This memo covers 9 crystals of space group P4/mmm. For each one the table gives the mean nearest-neighbour distance, formation energy, density and density of states near the Fermi level, calculated with PBEsol in VASP.

```
crystal     mean nearest-neighbour distance (Å)  formation energy (eV/atom)  density (g/cm³)  DOS within 0.2 eV of the Fermi level (states/eV per atom)
Sr2RuBiO6                                2.1683                       −1.77            6.925                                                      0.341
La2Ti2TeO5                               2.2036                       −2.65            6.304                                                      0.423
ZrCdSeO2                                 2.3357                       −1.80            5.760                                                      0.229
Co5NiCu2                                 2.4380                        0.10            9.383                                                      1.124
Al4CuIr                                  2.5353                       −0.34            6.066                                                      0.405
NiPtMo6                                  2.7094                       −0.01           11.800                                                      0.819
TaAl2W                                   2.7586                       −0.04           11.043                                                      0.606
Cu2AuSn                                  2.7631                       −0.02           11.932                                                      0.303
HfTa2NbMo4                               2.7754                       −0.12           12.721                                                      0.904
```

HfTa2NbMo4 has the highest density in the table, at 12.721 g/cm³, and ZrCdSeO2 the lowest density, at 5.760 g/cm³. In general, a higher density goes with a larger mean nearest-neighbour distance in this set, with some exceptions. An example against the trend: Sr2RuBiO6 has a higher density than ZrCdSeO2, 6.925 g/cm³ compared with 5.760 g/cm³, and still a smaller mean nearest-neighbour distance, 2.1683 Å compared with 2.3357 Å. The 3 crystals that contain oxygen have a mean density of 6.330 g/cm³. For the others the mean is 10.491 g/cm³.